The ionisation energy and mean nearest-neighbour distance of films that contain germanium

Calculations with PBE in CP2K 2026.2 provide the ionisation energy and mean nearest-neighbour distance of 10 films that contain germanium, which are set out in the table below.

| crystal | crystal structure | film | ionisation energy (eV) | mean nearest-neighbour distance (Å) |
|---|---|---|---|---|
| Si2GeN4(010) | P2_1/m | 7.4 Å | 5.90 | 1.7157 |
| Al2Ge2O7(001) | C2/c | 9.1 Å | 7.95 | 1.7582 |
| SiGeO4(010) | Cmmm | 6.2 Å | 7.95 | 1.7958 |
| HfGeO4(001) | I4_1/a | 5.2 Å | 7.34 | 1.8510 |
| ZrGeO4(001) | I4_1/a | 5.3 Å | 7.36 | 1.8554 |
| TiGeO4(010) | Cmmm | 6.4 Å | 8.02 | 1.8624 |
| GeO2(100) | rutile | 8.9 Å | 8.28 | 1.8780 |
| GeSnO4(001) | P2/c | 10.1 Å | 7.41 | 1.8954 |
| SiGeSn3C3(11-20) | R3m | 3.6 Å | 4.31 | 1.9379 |
| SiGe2Pb(11-20) | P3m1 | 4.2 Å | 4.71 | 2.4736 |

The largest mean nearest-neighbour distance in the table is found for SiGe2Pb(11-20), namely 2.4736 Å, and the smallest for Si2GeN4(010), namely 1.7157 Å. In this table, the mean nearest-neighbour distance and the ionisation energy do not appear to be related in any clear way.